# Table of net spin moments per atom for crystals of three elements

The following table contains calculated values: the net spin moments per atom of 6 crystals of three elements, obtained with r2SCAN in the unnamed code. The crystal structures had been relaxed with PBEsol before these calculations. The mean atomic mass is not a result of the calculations. It follows directly from the chemical formula.

```
crystal   structure  mean atomic mass (u)  net moment per atom (μB)
Zn3CoO4          Pm                 39.88                       0.0
MgV2O4     I4_1/amd                 27.17                       0.0
Sr3Fe2O5       Immm                 45.45                       0.7
SrVBi2       I4/mmm                139.13                       0.7
Co3Ni4Cu       P2/m                 59.39                       1.0
MnFe2Ni3       C2/m                 57.12                       1.8
```

The 3 crystals that contain oxygen have a mean net spin moment per atom of 0.2 μB, while the others have one of 1.2 μB. In general, a larger net spin moment per atom goes together with a higher mean atomic mass. Compare MnFe2Ni3 with SrVBi2. The net spin moment per atom is larger for MnFe2Ni3 (1.8 μB, against 0.7 μB), while the mean atomic mass of MnFe2Ni3 is lower (57.12 u, against 139.13 u).